Table of Poisson's ratio, lattice parameter c, elastic constant C12 and elastic constant C11: crystals of space group R-3c that contain sulfur

The table lists the Poisson's ratio, lattice parameter c, elastic constant C12 and elastic constant C11 of 6 crystals of space group R-3c that contain sulfur, calculated with MACE-MPA-0 in MACE 0.3.16.

<table>
<tr><th>crystal</th><th>Poisson's ratio</th><th>c (Å)</th><th>C12 (GPa)</th><th>C11 (GPa)</th></tr>
<tr><td>AlInS3</td><td>0.36</td><td>16.615</td><td>91.02</td><td>126</td></tr>
<tr><td>ZnCS3</td><td>0.37</td><td>19.123</td><td>61.02</td><td>100</td></tr>
<tr><td>ZrHgS3</td><td>0.35</td><td>18.473</td><td>64.04</td><td>122</td></tr>
<tr><td>Al2S3</td><td>0.29</td><td>16.498</td><td>73.83</td><td>173</td></tr>
<tr><td>ScBS3</td><td>0.32</td><td>18.981</td><td>67.14</td><td>135</td></tr>
<tr><td>In2S3</td><td>0.37</td><td>17.783</td><td>72.35</td><td>119</td></tr>
</table>

Crystals with a higher Poisson's ratio mostly have a lower elastic constant C11. The tendency fails for AlInS3 and ZrHgS3. Although AlInS3 has the higher Poisson's ratio, 0.36 against 0.35, its elastic constant C11 of 126 GPa is higher than the 122 GPa of ZrHgS3.